### Crystals that contain copper: minimum direct gap and formation energy

Values of minimum direct gap and formation energy for 11 crystals that contain copper follow. They were calculated with vdW-DF-C09 in SIESTA.

```
crystal     structure  minimum direct gap (eV)  formation energy (eV/atom)
CoCuSeO           R3m                    0.363                     −0.3491
Cu2BrCl          P3m1                    0.870                     −0.3998
Ga2Cu2SeS3         C2                    0.752                     −0.6541
Al2Cu2SeS3         C2                    1.755                     −0.8837
GaInCu2O4       P-3m1                    0.880                     −1.2966
ScInCu2O4        P2/m                    1.346                     −1.8681
V2CuHO6            R3                    0.520                     −1.9037
ScGaCu2O4        P2/m                    1.511                     −1.9742
ScGaCu2O4       P-3m1                    1.511                     −2.0062
LaCuSeO        P4/nmm                    1.778                     −2.1246
ScAlCu2O4        P2/m                    2.184                     −2.3465
```

At 2.184 eV, the minimum direct gap of ScAlCu2O4 is the largest minimum direct gap in the table. At 0.363 eV, that of CoCuSeO is the smallest minimum direct gap. A higher formation energy tends to go with a smaller minimum direct gap, with some exceptions. The trend does not hold for Al2Cu2SeS3 and V2CuHO6. Al2Cu2SeS3 has the higher formation energy, −0.8837 eV/atom against −1.9037 eV/atom, but its minimum direct gap is larger, 1.755 eV against 0.520 eV. For the 4 crystals that contain scandium, the minimum direct gap averages 1.638 eV. The remaining crystals average 0.988 eV.